**Crystals that contain sulfur and their elastic constant C11, elastic constant C12 and minimum optical phonon frequency**

For 11 crystals that contain sulfur I have computed the elastic constant C11, elastic constant C12 and minimum optical phonon frequency with MACE-MPA-0, using MACE. The results are collected in the table below.

| crystal | structure | C11 (GPa) | C12 (GPa) | min. optical phonon at Γ (cm⁻¹) |
|---|---|---|---|---|
| Ba3GeS4 | Pm-3m | 102.1 | 18.4 | −203.44 |
| RuPbSO2 | P4/mmm | 187.8 | 183.0 | −200.54 |
| Ge4Se3S | Pm-3m | 159.7 | 15.2 | −127.02 |
| AlInCu2S4 | P-3m1 | 77.0 | 37.5 | 15.74 |
| Mg3Cu5SeS7 | P3m1 | 86.4 | 52.2 | 20.47 |
| Cu4SeS3 | P3m1 | 96.0 | 60.7 | 24.25 |
| Zn5Te2SeS2 | R3m | 80.1 | 32.8 | 29.50 |
| TiSnS | P3m1 | 98.0 | 33.9 | 43.66 |
| SrWS4 | I4_1/a | 61.9 | 30.4 | 53.34 |
| Na6CS | P-6m2 | 32.4 | 28.6 | 54.32 |
| K2BaS2 | P-3m1 | 40.7 | 16.0 | 77.40 |

The highest minimum optical phonon frequency in the table belongs to K2BaS2 and the lowest to Ba3GeS4. Looking down the table, I see that the crystals with a higher minimum optical phonon frequency mostly show a lower elastic constant C11.

Consider TiSnS and AlInCu2S4. The minimum optical phonon frequency is 43.66 cm⁻¹ for TiSnS and 15.74 cm⁻¹ for AlInCu2S4, so TiSnS has the higher minimum optical phonon frequency. Its elastic constant C11, however, is higher: 98.0 GPa, as against 77.0 GPa. Similar minimum optical phonon frequencies do not imply similar elastic constants C11, as Ba3GeS4 and RuPbSO2 show: −203.44 cm⁻¹ and −200.54 cm⁻¹ in minimum optical phonon frequency, but 102.1 GPa and 187.8 GPa in elastic constant C11. The phonon frequencies in the table include negative values where the computed frequency is imaginary. I read each of these as a sign that the structure is not stable in this form.